A table of minimum direct gap and formation energy for crystals that contain mercury

The minimum direct gap and formation energy of 15 crystals that contain mercury were calculated with WC in GPAW, and the results are collected in the following table. Only the mean atomic mass does not stem from the calculations, since the formula already determines it.

\begin{tabular}{lrrrr}
\hline
crystal & structure & mean atomic mass (u) & minimum direct gap (eV) & formation energy (eV/atom) \\
\hline
BaHgTe2 & R-3m & 148.28 & 0.2 & -0.77 \\
ZnCdHgTe3 & Imm2 & 126.86 & 0.2 & -0.30 \\
BeCd2HgTe4 & Pmm2 & 118.10 & 0.6 & -0.29 \\
Zn2HgTe2Se & I-4m2 & 110.92 & 0.2 & -0.37 \\
Cd3HgSe2S2 & P3m1 & 94.99 & 0.2 & -0.49 \\
CdHgS2 & P6\_3mc & 94.28 & 0.2 & -0.42 \\
BeCd2HgSe4 & Pmm2 & 93.79 & 0.4 & -0.50 \\
ZnHgS2 & P6\_3mc & 82.52 & 0.4 & -0.48 \\
Zn3HgSe2S2 & P3m1 & 77.35 & 0.7 & -0.58 \\
MgHgS2 & P6\_3mc & 72.25 & 0.7 & -0.81 \\
BeCd2HgS4 & Pmm2 & 70.33 & 0.9 & -0.60 \\
BeHgS2 & P6\_3mc & 68.43 & 0.8 & -0.52 \\
Mg3HgSe2S2 & P3m1 & 61.95 & 1.1 & -1.03 \\
Cd2HgF6 & P-3m1 & 59.93 & 1.9 & -1.90 \\
Be3HgSe2S2 & P3m1 & 56.21 & 1.3 & -0.68 \\
\hline
\end{tabular}

- No steady trend in the minimum direct gap appears in the series BeCd2HgS4 0.9 eV, BeCd2HgSe4 0.4 eV, BeCd2HgTe4 0.6 eV, even though only one element descends its group of the periodic table.
- If we order the crystals by mean atomic mass, the minimum direct gap mostly decreases along the list, so a higher mean atomic mass tends to come with a smaller minimum direct gap.
- A case that runs against it is BeCd2HgTe4, whose mean atomic mass of 118.10 u exceeds the 94.28 u of CdHgS2, while its minimum direct gap of 0.6 eV is larger than the value for CdHgS2, 0.2 eV.
- For the 4 crystals that contain tellurium, the minimum direct gap averages 0.3 eV, whereas the remaining crystals have a mean of 0.8 eV.